**Crystals that contain gallium: effective electron mass and band gap**

The 8 crystals that contain gallium in the table below were treated with LDA in GPAW 26.7.0, and their calculated effective electron mass and band gap are listed. The structures were not relaxed in this step but had already been optimised with rev-vdW-DF2.

```json
[
  {"crystal": "Ga2InN3 (P6_3/mcm)", "electron mass (mₑ)": 0.1, "band gap (eV)": 0.7},
  {"crystal": "Ga3In2BN6 (P-6)", "electron mass (mₑ)": 0.2, "band gap (eV)": 0.9},
  {"crystal": "GaInS2 (Cm)", "electron mass (mₑ)": 0.3, "band gap (eV)": 1.2},
  {"crystal": "GaInBN3 (P6_3/m)", "electron mass (mₑ)": 0.4, "band gap (eV)": 1.5},
  {"crystal": "GaIn2B3N6 (P-6)", "electron mass (mₑ)": 0.7, "band gap (eV)": 1.8},
  {"crystal": "AlGaB2N4 (P-6m2)", "electron mass (mₑ)": 0.7, "band gap (eV)": 1.4},
  {"crystal": "GaAsP2S6 (P2_1)", "electron mass (mₑ)": 1.0, "band gap (eV)": 0.8},
  {"crystal": "Ga2Ge2O5 (P-3m1)", "electron mass (mₑ)": 1.0, "band gap (eV)": 0.7}
]
```

No clear relationship between the effective electron mass and the band gap is apparent in this table. Crystals that contain indium, of which there are 5, show a mean effective electron mass of 0.3 mₑ, against 0.9 mₑ for the rest of the table.